Here 14 crystals that contain sulfur are listed with minimum direct gap and formation energy. These values were calculated in Quantum ESPRESSO with PBE+D3(BJ).

```
crystal             minimum direct gap (eV)  formation energy (eV/atom)
Zn2SO4 (P2/c)                          3.18                      -1.169
Mg6SeS5 (P3m1)                         2.84                      -1.464
ZnGa2S4 (I-4)                          2.41                      -0.837
BaS (rock salt)                        2.28                      -2.254
ZnGa2S4 (P-42m)                        2.11                      -0.832
Sb2S2IBr (Pmn2_1)                      1.75                      -0.584
SbSI (Pnma)                            1.66                      -0.545
GeS2 (P4_2/nmc)                        1.25                      -0.406
As4Se3S3 (Cm)                          0.87                      -0.161
AlInCdS4 (R3m)                         0.84                      -0.789
Cd3SeS2 (C2)                           0.67                      -0.574
MgAlGaS4 (R3m)                         0.41                      -1.027
BiSbS3 (R3m)                           0.38                      -0.407
Bi2Sb2TeSe3S2 (Pm)                     0.22                      -0.319
```

In most pairs of crystals, the one with the larger minimum direct gap has the lower formation energy. One exception is SbSI. Its minimum direct gap of 1.66 eV exceeds the 0.41 eV of MgAlGaS4. Its formation energy, -0.545 eV/atom, is nevertheless higher than the -1.027 eV/atom of MgAlGaS4. At 3.18 eV, Zn2SO4 has the largest minimum direct gap in the table. At the other end stands Bi2Sb2TeSe3S2, with 0.22 eV.